Below: band gap and energy above the bulk for 8 single layers that contain selenium, as calculated with r2SCAN+D3(BJ) in VASP.

```
crystal,band gap (eV),energy above the bulk (J/m²)
HgPbSe2,0.6,0.287
ScInSe3,1.2,0.377
ReMo2Se3S3,0.0,0.431
ZrHfV2Se8,0.0,0.387
Ga4TeSe3,2.1,0.248
ZrHfTe2Se2,0.0,0.337
Sn4Se7S,1.1,0.297
Nb2PdSe3S3,0.0,0.438
```

A larger band gap tended to go with a lower energy above the bulk in this table. ScInSe3 and HgPbSe2 were one exception. Although ScInSe3 had the larger band gap (1.2 eV, against 0.6 eV for HgPbSe2), its energy above the bulk of 0.377 J/m² was higher than the 0.287 J/m² of HgPbSe2.